This table holds Fermi velocity and maximum atomic spin moment for 12 crystals of two elements. The values come from r2SCAN calculations in VASP. Crystal structures come from a prior relaxation with PBEsol. Mean atomic masses are taken from the formula and were not calculated.

```json
[
  {"crystal": "EuTe (rock salt)", "mean Fermi velocity (×10⁵ m/s)": 1.68, "max. spin moment of an atom (μB)": 6.6, "mean atomic mass (u)": 139.8},
  {"crystal": "FePd3 (Cu3Au type)", "mean Fermi velocity (×10⁵ m/s)": 3.93, "max. spin moment of an atom (μB)": 3.5, "mean atomic mass (u)": 93.8},
  {"crystal": "Fe3Co (Immm)", "mean Fermi velocity (×10⁵ m/s)": 5.49, "max. spin moment of an atom (μB)": 2.8, "mean atomic mass (u)": 56.6},
  {"crystal": "Fe3Ge (Fm-3m)", "mean Fermi velocity (×10⁵ m/s)": 4.04, "max. spin moment of an atom (μB)": 2.6, "mean atomic mass (u)": 60.0},
  {"crystal": "Fe3Ge (Cu3Au type)", "mean Fermi velocity (×10⁵ m/s)": 4.83, "max. spin moment of an atom (μB)": 2.6, "mean atomic mass (u)": 60.0},
  {"crystal": "CoRh (P3m1)", "mean Fermi velocity (×10⁵ m/s)": 3.31, "max. spin moment of an atom (μB)": 2.0, "mean atomic mass (u)": 80.9},
  {"crystal": "MnW (CsCl type)", "mean Fermi velocity (×10⁵ m/s)": 4.33, "max. spin moment of an atom (μB)": 2.0, "mean atomic mass (u)": 119.4},
  {"crystal": "CoIr (P3m1)", "mean Fermi velocity (×10⁵ m/s)": 3.33, "max. spin moment of an atom (μB)": 2.0, "mean atomic mass (u)": 125.6},
  {"crystal": "Co3Ir (Pmm2)", "mean Fermi velocity (×10⁵ m/s)": 3.42, "max. spin moment of an atom (μB)": 1.9, "mean atomic mass (u)": 92.3},
  {"crystal": "CoCu3 (C2/m)", "mean Fermi velocity (×10⁵ m/s)": 4.81, "max. spin moment of an atom (μB)": 1.9, "mean atomic mass (u)": 62.4},
  {"crystal": "CoCu (NiAs type)", "mean Fermi velocity (×10⁵ m/s)": 5.26, "max. spin moment of an atom (μB)": 1.9, "mean atomic mass (u)": 61.2},
  {"crystal": "NiIr (P-3m1)", "mean Fermi velocity (×10⁵ m/s)": 3.28, "max. spin moment of an atom (μB)": 0.8, "mean atomic mass (u)": 125.5}
]
```

The Fermi velocity is highest for Fe3Co (5.49 ×10⁵ m/s) and lowest for EuTe (1.68 ×10⁵ m/s). The Fermi velocity tends to be lower where the mean atomic mass is higher.

MnW runs against this: its mean atomic mass is higher than that of CoRh (119.4 u against 80.9 u), but its Fermi velocity is higher (4.33 ×10⁵ m/s against 3.31 ×10⁵ m/s). CoCu3 and Fe3Ge (Fm-3m) also deviate. The mean atomic mass of CoCu3 is higher (62.4 u against 60.0 u), but its Fermi velocity, 4.81 ×10⁵ m/s, is higher than the 4.04 ×10⁵ m/s of Fe3Ge (Fm-3m).